# Calculated formation energy, Young's modulus and longitudinal speed of sound for crystals that contain oxygen

This table collects calculated values for 12 crystals that contain oxygen. The properties shown are formation energy, Young's modulus and longitudinal speed of sound, and every value comes from MACE-MPA-0 calculations in MACE 0.3.16.

```
crystal       structure  formation energy (eV/atom)  Young's modulus (GPa)  longitudinal speed of sound (km/s)
CsRbTl2Bi4O8         C2                      −1.286                     15                                1.85
Zr3Hf4TiO4           Cm                      −1.787                    178                                5.14
MgZn4O5          P6_3mc                      −1.811                    112                                6.13
AlGaBi2O6            R3                      −1.942                    128                                4.61
Sr2ZnTeO6         Fm-3m                      −2.155                    157                                5.86
MgGa2O4             R3m                      −2.272                    193                                7.14
MgScGa3CdO8         R3m                      −2.294                    156                                6.62
Al2CuO4          spinel                      −2.414                    185                                7.89
Sc3Ga4InO12        C2/m                      −2.595                    199                                7.20
CaTiAl2O6        P4/mmm                      −2.739                    286                                9.19
KLaZr2O6           Pmm2                      −3.305                    160                                6.45
LaSc2TiO6            R3                      −3.439                    134                                6.41
```

Among these crystals, the formation energy is highest for CsRbTl2Bi4O8, where it reaches −1.286 eV/atom. It is lowest for LaSc2TiO6, at −3.439 eV/atom. There is a tendency in the table: where the formation energy is higher, the longitudinal speed of sound is usually lower. It is a tendency, not a strict law, so some crystals may not follow it. We can see an exception when we compare Al2CuO4 with LaSc2TiO6. Al2CuO4 has the higher formation energy (−2.414 eV/atom against −3.439 eV/atom), and yet its longitudinal speed of sound of 7.89 km/s is higher than the 6.41 km/s of LaSc2TiO6. If we pick out the 3 crystals that contain scandium, their mean formation energy comes to −2.776 eV/atom. The others have a mean formation energy of −2.190 eV/atom.